## Calculated minimum direct gap and density for crystals of two elements

The table lists the minimum direct gap and density of 11 crystals of two elements, calculated with revPBE in SIESTA 5.4.2.

| crystal | structure | minimum direct gap (eV) | density (g/cm³) |
|---|---|---|---|
| TiO2 | C2/m | 2.860 | 3.56 |
| Ge3N4 | P6_3/m | 1.493 | 4.93 |
| ScF3 | R-3c | 5.928 | 2.47 |
| CdF2 | P4_2/mnm | 3.134 | 5.01 |
| TiO2 | P4_2/mnm | 1.789 | 4.08 |
| ZnS | wurtzite | 2.240 | 3.81 |
| RuSi | P2_13 | 0.327 | 7.98 |
| TiO2 | C222_1 | 3.220 | 1.77 |
| TiO2 | fluorite | 1.779 | 4.61 |
| B4C3 | R-3m | 2.343 | 2.90 |
| SiC | wurtzite | 3.939 | 3.12 |

The density tended to fall as the minimum direct gap rose. One deviation concerned CdF2 and TiO2 (P4_2/mnm). Although CdF2 had the larger minimum direct gap, with 3.134 eV against 1.789 eV, its density (5.01 g/cm³) was higher than that of TiO2 (P4_2/mnm) (4.08 g/cm³). The extremes of the minimum direct gap were 5.928 eV for ScF3 and 0.327 eV for RuSi.

Volumes from revPBE tend to exceed measured ones slightly, so the densities obtained were likely somewhat underestimated.